### Table of substitution energy, distance to the site's neighbours and density of states near the Fermi level for tungsten-doped crystals

The table below lists the substitution energy, distance to the site's neighbours and density of states near the Fermi level of 10 tungsten-doped crystals, all calculated with PBEsol in the unnamed code.

```
crystal     crystal structure                                                              defect  substitution energy (eV)  mean distance to neighbours (Å)  DOS within 0.4 eV of the Fermi level (states/eV per atom)
VRu                 CsCl type                                           W-doped, cell of 32 atoms                     1.040                            2.705                                                       1.37
Nb                     I4/mmm  W-doped, +1.5% biaxial strain in the (001) plane, cell of 32 atoms                    −0.056                            3.012                                                       1.30
V3Co                    Pm-3n                                           W-doped, cell of 32 atoms                     0.444                            2.695                                                       1.08
AlRu                CsCl type                                           W-doped, cell of 32 atoms                     0.270                            2.586                                                       0.70
HfMoN2                  P-6m2                                           W-doped, cell of 36 atoms                     0.151                            2.129                                                       0.52
Hf2TiVSi4                  Pm                                           W-doped, cell of 32 atoms                     0.697                            2.651                                                       0.49
Hf2Ti2NbN5                R3m                                           W-doped, cell of 40 atoms                     2.225                            2.193                                                       0.38
TiS                   WC type                                           W-doped, cell of 36 atoms                     2.721                            2.454                                                       0.36
Ti3MoCN3                 Amm2                                           W-doped, cell of 32 atoms                     0.269                            2.134                                                       0.36
Hf2Ta3NbN6              P-6m2                                           W-doped, cell of 48 atoms                     2.134                            2.151                                                       0.27
```

Of all the entries, W-doped Hf2Ta3NbN6 shows the lowest density of states near the Fermi level and W-doped VRu the highest, with values of 0.27 states/eV per atom and 1.37 states/eV per atom respectively. In general, the density of states near the Fermi level is higher where the distance to the site's neighbours is larger, with some exceptions. The comparison of W-doped TiS with W-doped HfMoN2 runs against this pattern. Although W-doped TiS has a larger distance to the site's neighbours (2.454 Å versus 2.129 Å), its density of states near the Fermi level of 0.36 states/eV per atom is lower than that of W-doped HfMoN2 (0.52 states/eV per atom). Of the crystals listed, 4 contain nitrogen. Their mean density of states near the Fermi level is 0.38 states/eV per atom, while the mean for all others is 0.88 states/eV per atom.